Formation energy, volume per atom and net spin moment per atom for a set of crystals that contain tantalum

The table covers 9 crystals that contain tantalum. Their formation energy, volume per atom and net spin moment per atom were not measured but calculated, using PBE+U as implemented in VASP 6.6.1. The mean atomic mass was worked out from the formula and was not part of the computed results. Whether every crystal in this data set can be made was not shown by these calculations. Some are known only on paper.

```
crystal               formation energy (eV/atom)  mean atomic mass (u)  volume per atom (Å³)  net moment per atom (μB)
CsTaCr3O9 (Pmn2_1)                        -2.350                    44                  13.2                       0.4
Ca3Ta2FeO9 (C2)                           -3.198                    45                  12.5                       0.3
Ta2Ni4O9 (P-3c1)                          -2.232                    49                  10.9                       0.0
RbTa3Co2O10 (P4/mmm)                      -2.503                    57                  14.7                       0.4
Ba5Ta2V2O15 (P-3m1)                       -3.121                    58                  14.1                       0.0
Ba2TaMnO6 (I4/mmm)                        -3.100                    61                  13.7                       0.0
Gd2Ta2Cl2O7 (C2/m)                        -3.439                    66                  14.7                       1.1
SrEu3Ta4O14 (Immm)                        -3.476                    68                  14.1                       1.0
Eu7TaSi4 (Pmn2_1)                         -0.287                   113                  28.8                       4.3
```

A larger net spin moment per atom tended to go with a larger volume per atom in this table. Not every pair followed it. CsTaCr3O9 had a larger net spin moment per atom than Ba5Ta2V2O15 (0.4 μB against 0.0 μB), but a volume per atom of 13.2 Å³, which was smaller than the 14.1 Å³ of Ba5Ta2V2O15.